**Computed mean nearest-neighbour distance and formation energy of selected crystals that contain zinc**

The table below gives the mean nearest-neighbour distance and formation energy of 9 crystals that contain zinc, which I calculated with revPBE+D3(BJ) in SIESTA.

```
crystal,structure,mean nearest-neighbour distance (Å),formation energy (eV/atom)
ZnAu2O4,I4_1/amd,2.01,-0.1917
CaZn2As2,P-3m1,2.61,-0.6179
ZnCu2O4,I4_1/amd,1.90,-0.5435
Zn3Se2S,I-4m2,2.41,-0.6034
ZnGeN2,Pna2_1,1.91,-0.3434
ZnSiN2,Pna2_1,1.81,-0.9915
ZnCd2Te2Se,P3m1,2.62,-0.2620
ZnSiN2,R3m,1.78,-0.6578
ZnHg4Te4Se,R3m,2.73,-0.1145
```

At the top end of mean nearest-neighbour distance is ZnHg4Te4Se with 2.73 Å. At the bottom end is ZnSiN2 (R3m) with 1.78 Å. On the whole, the formation energy rises with the mean nearest-neighbour distance, though not for every pair. CaZn2As2 and ZnGeN2 go against this: CaZn2As2 has the larger mean nearest-neighbour distance of the two (2.61 Å against 1.91 Å), yet its formation energy is lower (-0.6179 eV/atom against -0.3434 eV/atom).